We calculate the distance to the site's neighbours and change in volume per atom of 16 phosphorus-doped crystals with r2SCAN+D3(BJ) in VASP 6.6.1 and collect the values in the table below.

\begin{tabular}{lrrrr}
\hline
crystal & crystal structure & defect & mean distance to neighbours (Å) & change in volume (\%) \\
\hline
As2Te3 & R-3m & P-doped, cell of 35 atoms & 2.9180 & 0.37 \\
ZrSn2SeS5 & P3m1 & P-doped, cell of 36 atoms & 2.6183 & -0.45 \\
Sb2TeSe2 & R3m & P-doped, cell of 35 atoms & 2.6067 & -1.75 \\
Sb2Se3 & Pnma & P-doped, cell of 40 atoms & 2.5944 & -0.83 \\
InTe & P6\_3/mmc & P-doped, cell of 32 atoms & 2.5351 & -2.45 \\
PtSn2S6 & C2/m & P-doped, cell of 27 atoms & 2.4905 & -2.15 \\
SnO & P4/nmm & P-doped, cell of 32 atoms & 2.4849 & 2.43 \\
NbSn2S6 & P-3m1 & P-doped, cell of 36 atoms & 2.4694 & -0.04 \\
NbMoSe3S & P3m1 & P-doped, cell of 24 atoms & 2.4309 & 0.42 \\
TaMoSe4 & P-3m1 & P-doped, cell of 36 atoms & 2.4301 & -0.31 \\
TiMoTe2S2 & P3m1 & P-doped, cell of 24 atoms & 2.4159 & -0.24 \\
ZrCl3 & P6\_3/mcm & P-doped, cell of 24 atoms & 2.4013 & 1.77 \\
ZrPt2Se6 & P-3m1 & P-doped, cell of 36 atoms & 2.4009 & -1.49 \\
WMoSe4 & P-6m2 & P-doped, cell of 24 atoms & 2.3988 & -1.23 \\
GaTe & P6\_3/mmc & P-doped, cell of 32 atoms & 2.3509 & -3.11 \\
SiSe2 & Ibam & P-doped, cell of 36 atoms & 2.2323 & -0.61 \\
\hline
\end{tabular}

P-doped GaTe shows the smallest change in volume per atom, −3.11 %, and P-doped SnO the largest, 2.43 %. Across these crystals, the distance to the site's neighbours does not follow the change in volume per atom in any clear way.